Results for crystals of space group Pm: volume per atom and density

The values of volume per atom and density shown here for 12 crystals of space group Pm were obtained from calculations with PBE+D3(BJ), run in VASP 6.6.1. The mean atomic mass depends only on the formula of a crystal and is therefore not part of the calculated results.

```
crystal      volume per atom (Å³)  mean atomic mass (u)  density (g/cm³)
Nb2W2TeSeS6                  19.2                  79.4            6.863
HfTiAs2Br2                   23.6                  89.3            6.289
TaInSe2S2                    23.4                  86.3            6.116
CdSnO2                       17.1                  65.8            6.390
V4Te2Se3S3                   19.2                  66.0            5.702
Sb8TeSe4S7                   25.2                  82.1            5.413
WMo3Te7Se                    23.8                 120.3            8.386
W3MoSe8                      20.4                 106.6            8.698
BiSb3Te6                     32.1                 134.0            6.932
TaWMo2Se3S5                  18.6                  79.5            7.085
MgSn5O6                      17.5                  59.5            5.659
ReTeSe                       22.3                 130.9            9.764
```

Of all the entries, BiSb3Te6 reaches the largest volume per atom and CdSnO2 the smallest, with 32.1 Å³ and 17.1 Å³ respectively. As a rule, though not without exceptions, the volume per atom is larger for crystals whose mean atomic mass is higher. A departure from this pattern is seen for ReTeSe and Sb8TeSe4S7. Their mean atomic masses are 130.9 u and 82.1 u, so ReTeSe has the higher mean atomic mass, but the volumes per atom are 22.3 Å³ and 25.2 Å³, so the volume per atom of ReTeSe is smaller.